## Calculated minimum direct gap, electron affinity and ionisation energy for films that contain oxygen

This entry collects minimum direct gap, electron affinity and ionisation energy of 8 films that contain oxygen. We calculated everything with WC, using SIESTA 5.4.2. The structures used here were relaxed with PBE first.

\begin{tabular}{lrrrrr}
\hline
crystal & crystal structure & film & minimum direct gap (eV) & electron affinity (eV) & ionisation energy (eV) \\
\hline
KCaCO3F(11-20) & P-6m2 & 12.9 Å & 4.33 & 1.1 & 5.5 \\
NaNbO3(10-11) & R-3 & 17.9 Å & 3.88 & 2.6 & 6.3 \\
MgZn2HgO4(11-20) & P3m1 & 8.4 Å & 0.84 & 4.4 & 5.3 \\
Al2O3(100) & C2/m & 11.6 Å & 4.33 & 2.8 & 7.1 \\
Li2TaNbO6(11-20) & R-3 & 7.8 Å & 2.62 & 4.3 & 6.9 \\
LaClO(100) & P4/nmm & 6.2 Å & 4.04 & 1.5 & 5.3 \\
HfO2(100) & P4\_2/nmc & 5.4 Å & 2.62 & 2.0 & 4.6 \\
Ba2ZnMoO6(110) & Fm-3m & 8.7 Å & 1.56 & 3.7 & 5.3 \\
\hline
\end{tabular}

On the whole, crystals with a larger minimum direct gap have a smaller electron affinity, though not every pair follows this. Not every pair follows it. For Al2O3(100) the minimum direct gap is 4.33 eV and for HfO2(100) it is 2.62 eV, but the electron affinity of Al2O3(100) (2.8 eV) is larger than that of HfO2(100) (2.0 eV).